# Table of Debye temperature and volume per atom for crystals of four elements

For 13 crystals of four elements, I ran PBEsol calculations in VASP and collected the Debye temperature and volume per atom in the table below.

| crystal | structure | elastic Debye temperature (K) | volume per atom (Å³) |
|---|---|---|---|
| Lu2ScAlO6 | P4/mmm | 556.9 | 11.0 |
| SrHf2SnO6 | P4/mmm | 476.2 | 13.7 |
| Ga2InCu3O6 | C2/m | 422.3 | 11.8 |
| BaSr5H3N3 | P31m | 288.7 | 19.5 |
| Ba2CaTeO6 | Fm-3m | 458.9 | 14.8 |
| Sc2TaNbO8 | Immm | 589.1 | 11.8 |
| AlGaIn2Sb4 | Pmm2 | 219.8 | 31.7 |
| AlNiCuIr | Pmmm | 388.9 | 12.3 |
| Li2LuYF8 | I-4 | 375.8 | 11.6 |
| Al2GaBN4 | Pmm2 | 891.6 | 9.4 |
| Li4ZnCd3As4 | P-43m | 316.5 | 19.4 |
| LuYZnOs | F-43m | 247.7 | 19.4 |
| Cs3RbI2Br2 | I4mm | 127.6 | 41.0 |

Cs3RbI2Br2 sits at the low end with a Debye temperature of 127.6 K, and Al2GaBN4 at the high end with 891.6 K. The volume per atom and the Debye temperature tend to move in opposite directions in this table. SrHf2SnO6 and Li2LuYF8 go against this: the volume per atom of SrHf2SnO6 is larger (13.7 Å³ against 11.6 Å³), yet its Debye temperature is higher (476.2 K against 375.8 K). The same happens with Ba2CaTeO6 and AlNiCuIr. Although Ba2CaTeO6 has the larger volume per atom, 14.8 Å³ against 12.3 Å³, its Debye temperature of 458.9 K is higher than that of AlNiCuIr, which is 388.9 K.